**A look at mean nearest-neighbour distance, shear modulus and elastic constant C13 in crystals that contain cobalt**

Calculations with PET-OMat-S in UPET 0.3.1 give the mean nearest-neighbour distance, shear modulus and elastic constant C13 of 18 crystals that contain cobalt, collected in the table below.

```
crystal            mean nearest-neighbour distance (Å)  shear modulus (GPa)  C13 (GPa)
Fe2CoPt5 (P4/mmm)                                2.702                 90.6        129
FeCo6Pt (P4/mmm)                                 2.513                 86.8        106
FeCoNi2 (R-3m)                                   2.490                 86.2         78
CoNiCuPt (P4mm)                                  2.535                 84.7        153
Al3CoNiRh (P4mm)                                 2.508                 81.7        141
MnCo7 (P4/mmm)                                   2.474                 81.3         85
CdCo2SnO6 (R3)                                   1.970                 74.9        100
CoNiCu2 (P4mm)                                   2.472                 69.6        138
FeCo2Pd (P4mm)                                   2.501                 69.3        145
Fe2Co3Ni2 (I4mm)                                 2.471                 64.0        133
FeCo2Ni (R-3m)                                   2.493                 55.3         61
Fe3Co3Pd (R3)                                    2.483                 45.6        103
CaTiCo10 (P6/mmm)                                2.462                 30.6         95
Li2HfCoP2 (P-4m2)                                2.527                 29.5         32
ZnCo4Pb (P-6m2)                                  2.407                 28.9         55
La2Co2I (P-6m2)                                  2.839                 24.8         21
Li6CoAs2 (P-62m)                                 2.654                 16.7          7
CoPO4 (P3_121)                                   1.598                 16.1         18
```

By and large, the higher the elastic constant C13, the higher the shear modulus. Fe2Co3Ni2 and FeCoNi2 go against this tendency. Fe2Co3Ni2 has the higher elastic constant C13 (133 GPa against 78 GPa), yet its shear modulus is lower than that of FeCoNi2: 64.0 GPa compared with 86.2 GPa.

Likewise, the elastic constant C13 of FeCo2Pd is higher than that of FeCo6Pt, 145 GPa compared with 106 GPa, and still its shear modulus is lower: 69.3 GPa for FeCo2Pd, 86.8 GPa for FeCo6Pt. Among the 3 crystals that contain platinum, the mean shear modulus is 87.4 GPa. For all the others it is 51.6 GPa.